### Survey of crystals of space group Pmmm with respect to maximum zone-centre phonon frequency without LO shift and mean nearest-neighbour distance

The table below lists the maximum zone-centre phonon frequency without LO shift and mean nearest-neighbour distance of 6 crystals of space group Pmmm, calculated with LDA in GPAW.

<table>
<tr><th>crystal</th><th>max. phonon at Γ, no LO shift (cm⁻¹)</th><th>mean nearest-neighbour distance (Å)</th></tr>
<tr><td>Si3SnO8</td><td>956</td><td>1.80</td></tr>
<tr><td>TiNbSi2</td><td>407</td><td>2.56</td></tr>
<tr><td>K2PtSeS</td><td>349</td><td>2.71</td></tr>
<tr><td>TiTaSi2</td><td>405</td><td>2.56</td></tr>
<tr><td>TiMoSi2</td><td>439</td><td>2.53</td></tr>
<tr><td>TiNbGa2</td><td>277</td><td>2.74</td></tr>
</table>

A larger mean nearest-neighbour distance mostly goes together with a lower maximum zone-centre phonon frequency without LO shift in this table. At the two ends of the range in mean nearest-neighbour distance are Si3SnO8, with 1.80 Å, and TiNbGa2, with 2.74 Å.